Logged here are 8 crystals of space group Ibam that contain germanium with their volume per atom, net spin moment per atom outside the frozen 4f shells and formation energy, computed at the PBE level using VASP.

```
crystal,volume per atom (Å³),"net moment per atom, without frozen 4f (μB)",formation energy (eV/atom)
Tb2Fe3Si3Ge2,15.5,0.000,-0.58
Nd2Mn3Ge3Sn2,20.1,0.169,-0.33
Nd2Co3Ge5,17.1,0.069,-0.58
Nd2Cr2RuGe5,18.6,0.412,-0.41
Nd2Mn3Si2Ge3,17.4,0.213,-0.44
Er2Fe3Ge5,16.1,0.000,-0.47
Nd2Ni3SiGe4,17.1,0.000,-0.68
Tb2Mn3Ge5,17.1,0.086,-0.43
```

Formation energy runs from −0.68 eV/atom for Nd2Ni3SiGe4 up to −0.33 eV/atom for Nd2Mn3Ge3Sn2. Taken across the table, the crystals with the higher formation energy mostly show the larger net spin moment per atom outside the frozen 4f shells too. It does not hold for Er2Fe3Ge5 against Nd2Co3Ge5: formation energy −0.47 eV/atom against −0.58 eV/atom, but net spin moment per atom outside the frozen 4f shells 0.000 μB against 0.069 μB, so the net spin moment per atom outside the frozen 4f shells of Er2Fe3Ge5 is smaller.

Volumes from PBE tend to be a little too large, which makes the densities a little too low.